For this exercise we take 12 films that contain silicon and tabulate their density of states near the Fermi level and work function. Every value was calculated with HSE06, using the unnamed plane-wave code. Before these calculations were made, each structure was relaxed using r2SCAN.

```
crystal             crystal structure    film  DOS within 0.2 eV of the Fermi level (states/eV per atom)  work function (eV)
LaAlSi2(11-20)                  P-3m1   4.2 Å                                                       0.32                 3.8
LaRhSi(001)                     P2_13  12.7 Å                                                       0.45                 3.2
Hf2TaSi2(100)                  P4/mbm  13.6 Å                                                       0.50                 4.0
TiTa2Si2(100)                  P4/mbm   6.6 Å                                                       0.65                 4.2
Cu2SiTe3(100)                    Imm2   6.3 Å                                                       0.68                 5.5
Zr2WSi2(100)                   P4/mbm  10.0 Å                                                       0.64                 3.9
TiSi2(110)                       Fddd   4.1 Å                                                       0.17                 3.8
Hf3Si2(101)                    P4/mbm   8.0 Å                                                       0.53                 3.8
VMo4Si2Ge(101)                 I4/mcm  10.8 Å                                                       0.55                 4.3
BaSi2(10-11)                   P6/mmm  17.3 Å                                                       0.28                 3.1
Hf2Si(100)                     I4/mcm  13.0 Å                                                       0.40                 2.8
Zr3Ti3SiGe2(10-10)              P-62m  18.2 Å                                                       0.49                 3.5
```

The largest work function in the table belongs to Cu2SiTe3(100), at 5.5 eV, and the smallest to Hf2Si(100), at 2.8 eV. The work function and the density of states near the Fermi level broadly rise together: the crystals with a larger work function are, for the most part, those with a higher density of states near the Fermi level. Compare TiSi2(110) with LaRhSi(001): TiSi2(110) has the larger work function, 3.8 eV as against 3.2 eV, and yet its density of states near the Fermi level (0.17 states/eV per atom) is lower than that of LaRhSi(001) (0.45 states/eV per atom). A further case runs against the trend. For LaAlSi2(11-20) the work function is 3.8 eV and for Zr3Ti3SiGe2(10-10) it is 3.5 eV, so LaAlSi2(11-20) has the larger work function. Even so, the density of states near the Fermi level of LaAlSi2(11-20), 0.32 states/eV per atom, is lower than the 0.49 states/eV per atom of Zr3Ti3SiGe2(10-10).